Calculated mean nearest-neighbour distance, Poisson's ratio and Young's modulus of crystals of space group P2_1 that contain oxygen

Listed below are the mean nearest-neighbour distance, Poisson's ratio and Young's modulus of 10 crystals of space group P2_1 that contain oxygen, as calculated with PBE in VASP 6.6.1.

```
crystal   mean nearest-neighbour distance (Å)  Poisson's ratio  Young's modulus (GPa)
CsSbH2O4                               1.5255            0.311                   17.3
CsAsH2O4                               1.5057            0.315                   19.1
ZrSiN2O                                1.7562            0.302                  101.9
Zr2TeSO2                               2.3123            0.340                  108.0
HfSiN2O                                1.7508            0.302                  111.4
TiSiN2O                                1.7223            0.308                  123.6
ZrGeO4                                 1.9304            0.356                  153.3
LuNbO4                                 2.0181            0.290                  197.3
LuTaO4                                 2.0391            0.286                  219.4
HfWO4                                  2.0688            0.323                  251.8
```

At the top end of the mean nearest-neighbour distance range stands Zr2TeSO2 with 2.3123 Å. The bottom end is CsAsH2O4 with 1.5057 Å. As a tendency, Young's modulus and mean nearest-neighbour distance rise together. Entries with a higher Young's modulus generally show a larger mean nearest-neighbour distance. Against this tendency, ZrGeO4 has a higher Young's modulus than Zr2TeSO2 (153.3 GPa against 108.0 GPa) but a smaller mean nearest-neighbour distance (1.9304 Å against 2.3123 Å). Along TiSiN2O 1.7223 Å, ZrSiN2O 1.7562 Å, HfSiN2O 1.7508 Å, where one element moves down its group of the periodic table, the mean nearest-neighbour distance follows no single direction.